### Gap between filled and empty levels, distance to the site's neighbours and maximum atomic spin moment across point defects in crystals that contain carbon

The table below gives gap between filled and empty levels, distance to the site's neighbours and maximum atomic spin moment for 9 point defects in crystals that contain carbon, all calculated with r2SCAN using the unnamed code.

```json
[
  {"crystal": "SnC", "crystal structure": "P6_3mc", "defect": "6.25% V, +0.8% biaxial strain in the (0001) plane", "gap between filled and empty levels (eV)": 0.000, "mean distance to neighbours (Å)": 2.038, "max. spin moment of an atom (μB)": 0.83},
  {"crystal": "SiC", "crystal structure": "wurtzite", "defect": "Au-doped, cell of 72 atoms", "gap between filled and empty levels (eV)": 0.000, "mean distance to neighbours (Å)": 2.128, "max. spin moment of an atom (μB)": 0.43},
  {"crystal": "MgCN2", "crystal structure": "R-3m", "defect": "Sb-doped, cell of 64 atoms", "gap between filled and empty levels (eV)": 1.043, "mean distance to neighbours (Å)": 2.501, "max. spin moment of an atom (μB)": 0.32},
  {"crystal": "C", "crystal structure": "–", "defect": "3.12% Li, sheet", "gap between filled and empty levels (eV)": 0.435, "mean distance to neighbours (Å)": 2.068, "max. spin moment of an atom (μB)": 0.31},
  {"crystal": "CaC2", "crystal structure": "C2/m", "defect": "B-doped, cell of 24 atoms", "gap between filled and empty levels (eV)": 1.103, "mean distance to neighbours (Å)": 1.362, "max. spin moment of an atom (μB)": 0.18},
  {"crystal": "BC2N", "crystal structure": "P222_1", "defect": "O-doped, −0.8% biaxial strain in the (010) plane, cell of 32 atoms", "gap between filled and empty levels (eV)": 0.000, "mean distance to neighbours (Å)": 1.719, "max. spin moment of an atom (μB)": 0.17},
  {"crystal": "ZnCN2", "crystal structure": "I-42d", "defect": "Se-doped, cell of 32 atoms", "gap between filled and empty levels (eV)": 1.282, "mean distance to neighbours (Å)": 1.921, "max. spin moment of an atom (μB)": 0.17},
  {"crystal": "AgBC4N4", "crystal structure": "P-43m", "defect": "Zn-doped, cell of 40 atoms", "gap between filled and empty levels (eV)": 0.000, "mean distance to neighbours (Å)": 1.987, "max. spin moment of an atom (μB)": 0.15},
  {"crystal": "Sc4C3", "crystal structure": "I-43d", "defect": "Pb-doped, cell of 28 atoms", "gap between filled and empty levels (eV)": 0.128, "mean distance to neighbours (Å)": 2.341, "max. spin moment of an atom (μB)": 0.07}
]
```

Gap between filled and empty levels does not follow maximum atomic spin moment in any obvious way in these data.